### Maximum atomic spin moments of crystals that contain oxygen

Below are maximum atomic spin moments of 11 crystals that contain oxygen. None of the values is measured. They were computed in VASP 6.6.1 with r2SCAN. These calculations start from structures relaxed with PBE. Mean atomic mass is derived from the formula. It is not an output of the calculations.

| crystal | max. spin moment of an atom (μB) | mean atomic mass (u) |
|---|---|---|
| Fe2OF3 (Pmn2_1) | 4.07 | 30.8 |
| ZrTi2RuO8 (Immm) | 1.48 | 34.7 |
| YTiO3 (R3c) | 0.83 | 37.0 |
| AlFe2BiO6 (R3) | 3.98 | 44.4 |
| Na2CuW2O8 (P-1) | 0.67 | 46.6 |
| SrRuO3 (Imma) | 1.45 | 47.3 |
| Ba3Ti3O8 (C2/m) | 0.55 | 48.8 |
| TaVO4 (Cmc2_1) | 1.91 | 49.3 |
| CdNiO2 (Fd-3m) | 1.65 | 50.8 |
| SrRu2PbO6 (Imm2) | 1.44 | 59.3 |
| CrHg2O4 (I4/mmm) | 1.64 | 73.9 |

The mean atomic mass and the maximum atomic spin moment show no clear relation in this table. Fe2OF3 has the largest maximum atomic spin moment in the table: 4.07 μB. Ba3Ti3O8 has the smallest: 0.55 μB.